# Calculated density and minimum direct gap of crystals that contain lead

Below are optB88-vdW values of density and minimum direct gap for 6 crystals that contain lead, all calculated with SIESTA 5.4.2.

```
crystal           density (g/cm³)  minimum direct gap (eV)
Sr2SnPbO6 (C2/m)              6.7                      0.8
Ba2ZrPbO6 (I4/m)              7.0                      1.5
Ba2TiPbO6 (P4mm)              6.9                      0.9
SiPbP2 (P3m1)                 4.6                      0.6
ZrGePb2N4 (Cm)                7.7                      2.0
ZrTiPb2S6 (Amm2)              5.0                      1.1
```

Across the table, a higher density and a larger minimum direct gap generally occur together. The trend does not hold for Sr2SnPbO6 and ZrTiPb2S6, among others: Sr2SnPbO6 has the higher density of the two (6.7 g/cm³ against 5.0 g/cm³) but a smaller minimum direct gap (0.8 eV against 1.1 eV). SiPbP2 sits at the bottom of the minimum direct gap range with 0.6 eV, and ZrGePb2N4 at the top with 2.0 eV.